**Calculated change in volume per atom, density of states near the Fermi level and distance to the site's neighbours for point defects in crystals that contain nickel**

This table gathers calculated change in volume per atom, density of states near the Fermi level and distance to the site's neighbours for 12 point defects in crystals that contain nickel. The calculations were done in VASP 6.6.1 with PBEsol.

<table>
<tr><th>crystal</th><th>crystal structure</th><th>defect</th><th>change in volume (%)</th><th>DOS within 0.4 eV of the Fermi level (states/eV per atom)</th><th>mean distance to neighbours (Å)</th></tr>
<tr><td>CoNiSi4</td><td>R-3m</td><td>Ru-doped, cell of 24 atoms</td><td>2.55</td><td>0.2</td><td>2.3843</td></tr>
<tr><td>Al4NiCu3</td><td>P4/mmm</td><td>12.5% In</td><td>3.71</td><td>0.2</td><td>2.7974</td></tr>
<tr><td>Co2NiSi6</td><td>P-3m1</td><td>4.17% In</td><td>2.18</td><td>0.3</td><td>2.4596</td></tr>
<tr><td>Al3NiPtRh</td><td>P4mm</td><td>Cd-doped, cell of 24 atoms</td><td>2.01</td><td>0.4</td><td>2.8573</td></tr>
<tr><td>Co2NiPtSi4</td><td>Pm</td><td>25% Al</td><td>1.82</td><td>0.4</td><td>2.4893</td></tr>
<tr><td>AlNiCu2</td><td>P2/m</td><td>12.5% Au, +3.6% biaxial strain in the (010) plane</td><td>2.01</td><td>0.5</td><td>2.6456</td></tr>
<tr><td>LaMg2Ni</td><td>Cmcm</td><td>16.7% Pd</td><td>1.11</td><td>0.6</td><td>2.8642</td></tr>
<tr><td>Hf6NiSb2</td><td>P-62m</td><td>16.7% Bi</td><td>0.61</td><td>0.6</td><td>2.9853</td></tr>
<tr><td>Ni2B</td><td>I4/mcm</td><td>6.25% Co</td><td>-0.15</td><td>0.7</td><td>2.4350</td></tr>
<tr><td>Ta2Ni</td><td>I4/mcm</td><td>25% Co</td><td>-0.26</td><td>0.9</td><td>2.5589</td></tr>
<tr><td>Fe5Ni3</td><td>C222</td><td>20% Zn, +2% biaxial strain in the (001) plane</td><td>1.67</td><td>1.0</td><td>2.5274</td></tr>
<tr><td>ZrNi2</td><td>cubic Laves</td><td>Co-doped, cell of 24 atoms</td><td>-0.28</td><td>1.0</td><td>2.4272</td></tr>
</table>

Al4NiCu3 with 12.5% In has the largest change in volume per atom here, 3.71 %, while Co-doped ZrNi2 has the smallest change in volume per atom, -0.28 %. On the whole, the change in volume per atom goes down as the density of states near the Fermi level goes up: where the density of states near the Fermi level is higher, the change in volume per atom tends to be smaller. Fe5Ni3 with 20% Zn and Ni2B with 6.25% Co go against this. Although Fe5Ni3 with 20% Zn has the higher density of states near the Fermi level of the two, 1.0 states/eV per atom against 0.7 states/eV per atom, its change in volume per atom is larger, 1.67 % against -0.15 %.